The table below covers 8 crystals of space group P-4m2 that contain oxygen. The density, lattice parameter a and band gap in it were calculated with vdW-DF-cx, using SIESTA 5.4.2. The mean atomic mass is set by the formula alone, and the calculations don't enter into it.

```
crystal  density (g/cm³)  a (Å)  band gap (eV)  mean atomic mass (u)
ZrSnO4             6.538  3.606          1.517                  45.7
HfSn3O8            7.889  3.601          0.944                  55.2
Zr3HfO8            7.189  3.594          4.006                  48.3
ZrHfO4             8.294  3.588          4.157                  55.6
ZrNbO4             6.336  3.576          0.000                  41.4
ZrTiO4             5.344  3.495          2.373                  33.8
ZrVO4              5.590  3.469          0.000                  34.4
HfTi3O8            6.179  3.431          2.334                  37.5
```

Among these crystals, ZrSnO4 has the largest lattice parameter a, 3.606 Å, while HfTi3O8 has the smallest, 3.431 Å. A crystal with a larger lattice parameter a here usually also has a higher mean atomic mass, though it isn't a strict rule. Against the trend, ZrSnO4 has a larger lattice parameter a than ZrHfO4, 3.606 Å against 3.588 Å, and a mean atomic mass that is lower, 45.7 u against 55.6 u. If you look at ZrSnO4 and HfSn3O8, the lattice parameter a is close, 3.606 Å versus 3.601 Å, but the mean atomic mass is 45.7 u versus 55.2 u, which is a clear difference.